# Table: band gaps of crystals that contain yttrium

Below are 9 crystals that contain yttrium. Their band gaps come from calculations with PBE, run in Quantum ESPRESSO 7.5. A different method, PBEsol, was used to relax the structures first. Unlike the other columns, the mean atomic mass was not computed. It is simply read off from the formula.

```
crystal             band gap (eV)  mean atomic mass (u)
YScV2Si4S4 (I4mm)             0.0                    40
YSc4InN6 (P4mm)               0.2                    39
YBi (rock salt)               0.0                   149
LaYGa2O6 (P4/mmm)             3.1                    46
YAl3O6 (R3)                   5.1                    27
Y2Ti2O7 (Fd-3m)               2.9                    35
Y2In5N7 (R-3m)                0.8                    61
Y2Re4GeSnC2 (Amm2)            0.0                   114
YAlCu (P-62m)                 0.0                    60
```

On the whole, a higher mean atomic mass goes with a smaller band gap in this table. A few crystals may not follow this. The tendency does not hold everywhere. Take Y2In5N7 and YScV2Si4S4. The mean atomic mass of Y2In5N7 is 61 u and that of YScV2Si4S4 is 40 u, so Y2In5N7 has the higher mean atomic mass. Even so, the band gap of Y2In5N7 is larger than that of YScV2Si4S4, 0.8 eV compared with 0.0 eV. Averaged over the 3 crystals that contain oxygen, the band gap is 3.7 eV. Averaged over all other crystals, it is 0.2 eV.

We should expect the band gaps from PBE to be somewhat small. They are usually below the measured ones.